Below are 7 films that contain yttrium with their density of states near the Fermi level and work function. The values come from calculations with HSE06, run in the unnamed code. The structures were relaxed with r2SCAN before these calculations.

| crystal | crystal structure | film | DOS within 0.2 eV of the Fermi level (states/eV per atom) | work function (eV) |
|---|---|---|---|---|
| Y4HfN5(110) | I4/m | 10.7 Å | 0.24 | 1.8 |
| Y4TaN5(110) | I4 | 5.3 Å | 0.41 | 2.4 |
| YNbN2(11-20) | P6_3/mmc | 4.7 Å | 0.28 | 3.1 |
| YScSb(100) | P4/nmm | 10.7 Å | 0.77 | 3.6 |
| YWO4(010) | Cmmm | 10.3 Å | 0.23 | 3.7 |
| YZrN2(10-10) | R-3m | 9.5 Å | 0.25 | 3.8 |
| YPt2Ge2(110) | P4/nmm | 4.2 Å | 0.35 | 4.1 |

The density of states near the Fermi level is highest for YScSb(100) (0.77 states/eV per atom) and lowest for YWO4(010) (0.23 states/eV per atom). In this table, the work function does not clearly track the density of states near the Fermi level.